Below we give the band gap, density and mean nearest-neighbour distance for 13 crystals of space group P1, as calculated with rev-vdW-DF2 in VASP. The mean atomic mass does not come from the calculations but follows directly from the formula.

| crystal | band gap (eV) | density (g/cm³) | mean nearest-neighbour distance (Å) | mean atomic mass (u) |
|---|---|---|---|---|
| H2SO3 | 5.239 | 2.093 | 1.174 | 14 |
| TeH2O3 | 3.279 | 4.500 | 1.258 | 30 |
| Re2Cl5O4 | 0.549 | 4.244 | 1.972 | 56 |
| SnPb2O4 | 1.908 | 7.802 | 2.131 | 85 |
| Re2S4Cl5 | 0.549 | 3.994 | 2.190 | 62 |
| Si2Sb2TeS5 | 0.874 | 3.913 | 2.317 | 59 |
| Si2Te3S | 0.527 | 4.060 | 2.359 | 79 |
| Pd2Pt2TeSe6S | 0.161 | 7.575 | 2.424 | 103 |
| SiSbTe2S | 0.526 | 4.918 | 2.452 | 87 |
| AlIn2Se3 | 0.694 | 4.846 | 2.516 | 82 |
| In4SeS3 | 0.783 | 5.374 | 2.590 | 79 |
| In4Se3S | 0.664 | 5.811 | 2.645 | 91 |
| Sn4SeS3 | 0.617 | 5.346 | 2.653 | 81 |

The table spans mean nearest-neighbour distance values between 1.174 Å, for H2SO3, and 2.653 Å, for Sn4SeS3. A larger mean nearest-neighbour distance mostly goes with a higher mean atomic mass in this set. One exception is Sn4SeS3: its mean nearest-neighbour distance is larger than that of Pd2Pt2TeSe6S (2.653 Å against 2.424 Å), yet its mean atomic mass is lower (81 u against 103 u).